### Crystals of three elements: calculated longitudinal speed of sound and Debye temperature

This memo covers 21 crystals of three elements. For each one the table gives the longitudinal speed of sound and Debye temperature, calculated with PBE in VASP.

| crystal | longitudinal speed of sound (km/s) | elastic Debye temperature (K) |
|---|---|---|
| Sc3AlN4 (P4/mmm) | 9.9 | 909.24 |
| GeSiC2 (P-4m2) | 9.5 | 876.46 |
| CeZr3O8 (Pm-3m) | 7.3 | 557.29 |
| ZrSiS (P4/nmm) | 7.0 | 535.37 |
| MgZnO2 (Cm) | 6.6 | 475.11 |
| YInN2 (P4/mmm) | 6.4 | 520.08 |
| Al4RuMo (Cmmm) | 6.0 | 365.61 |
| NiMoSi (half-Heusler) | 5.8 | 341.52 |
| Al3Sb2As (P3m1) | 4.9 | 306.49 |
| In2PN (Pmc2_1) | 4.9 | 313.75 |
| MgAgP (Pnma) | 4.5 | 238.28 |
| TaNbGe (P3m1) | 4.4 | 231.31 |
| Pt4SiGe (Cmmm) | 4.3 | 267.29 |
| Zn2TeS (R3m) | 4.2 | 262.31 |
| MgHgS2 (R3m) | 4.0 | 217.42 |
| InAlSb2 (P-4m2) | 3.9 | 228.43 |
| LiTlF4 (R-3m) | 3.6 | 230.07 |
| MgAgSb (P4/nmm) | 3.4 | 184.18 |
| Pb2SeS (P4/mmm) | 3.4 | 207.06 |
| CdPb3Se4 (Pm-3m) | 3.3 | 198.15 |
| LiPSe2 (C2/m) | 3.0 | 214.74 |

The data show a positive link between Debye temperature and longitudinal speed of sound, although some crystals may not follow it. I find that LiPSe2 and MgAgSb break the tendency. LiPSe2 has the higher Debye temperature (214.74 K to 184.18 K), while its longitudinal speed of sound, 3.0 km/s, is lower than that of MgAgSb, 3.4 km/s. Sc3AlN4 has the highest Debye temperature in the table, at 909.24 K, and MgAgSb the lowest Debye temperature, at 184.18 K.